Germanium vacancies: maximum shift of a host atom, maximum atomic spin moment and outward shift of the neighbours

The table lists maximum shift of a host atom, maximum atomic spin moment and outward shift of the neighbours for 11 germanium vacancies. All values were calculated with PBE in VASP 6.6.1.

| crystal | crystal structure | defect | max. shift of a host atom (Å) | max. spin moment of an atom (μB) | mean outward shift of neighbours (Å) |
|---|---|---|---|---|---|
| Ge2SiN4 | I-42d | Ge vacancy, cell of 27 atoms | 0.123 | 0.46 | 0.061 |
| Ge3SnO8 | Cmmm | Ge vacancy (site 1 of 2), cell of 23 atoms | 0.130 | 0.57 | 0.097 |
| SiGeO4 | P2_12_12 | Ge vacancy, cell of 23 atoms | 0.173 | 0.47 | 0.067 |
| Si3Ge3N8 | Pm | Ge vacancy (site 2 of 3), cell of 27 atoms | 0.215 | 0.60 | 0.023 |
| SiGeSnN4 | Cm | Ge vacancy (6-fold site), cell of 27 atoms | 0.248 | 0.41 | 0.096 |
| Si2GeO6 | C2 | Ge vacancy, cell of 35 atoms | 0.289 | 0.72 | -0.024 |
| Mg2SiGeO6 | R3 | Ge vacancy, cell of 39 atoms | 0.354 | 0.47 | 0.201 |
| MgZnGe2O6 | R3 | Ge vacancy (site 1 of 2), cell of 39 atoms | 0.383 | 0.46 | 0.263 |
| Ge2SnN4 | Pm | Ge vacancy (site 4 of 4), cell of 27 atoms | 0.469 | 0.58 | 0.046 |
| Cs2TiGe3O9 | P6_3/m | Ge vacancy, cell of 29 atoms | 0.744 | 0.83 | 0.280 |
| Si4Ge3Sn | Pm | Ge vacancy (site 1 of 3), +0.75% biaxial strain in the (100) plane, cell of 31 atoms | 2.035 | 0.00 | -0.480 |

The maximum atomic spin moment is largest for the Ge vacancy in Cs2TiGe3O9 (0.83 μB) and smallest for the Ge vacancy in Si4Ge3Sn (0.00 μB). No clear link between the maximum atomic spin moment and the outward shift of the neighbours appears here. For the 4 crystals that contain tin, the maximum atomic spin moment averages 0.39 μB. For the remaining crystals it averages 0.57 μB.